**Band gap and maximum atomic spin moment: crystals of two elements**

This table holds calculated band gap and maximum atomic spin moment for 6 crystals of two elements. The method is r2SCAN, and the program is GPAW. All structures were first relaxed with r2SCAN+rVV10. The calculations here then started from them. Unlike the other columns, the mean atomic mass is taken from the formula alone.

```
crystal,structure,band gap (eV),max. spin moment of an atom (μB),mean atomic mass (u)
NiCl2,R-3m,2.213,1.60,43
FeBr2,CdI2 type,0.000,3.49,72
NiBr2,R-3m,1.673,1.54,73
FeI2,CdI2 type,0.000,3.42,103
FeCl2,CdI2 type,0.000,3.52,42
CoCl2,R-3m,1.461,2.56,43
```

Crystals with a larger band gap mostly have a smaller maximum atomic spin moment. NiBr2 and NiCl2 are one counterexample. The band gap of NiCl2 (2.213 eV) is larger than that of NiBr2 (1.673 eV), but the maximum atomic spin moment of NiCl2 (1.60 μB) is larger than that of NiBr2 (1.54 μB). Of the crystals here, 3 contain iron. The band gap averages 0.000 eV among them and 1.782 eV among the rest.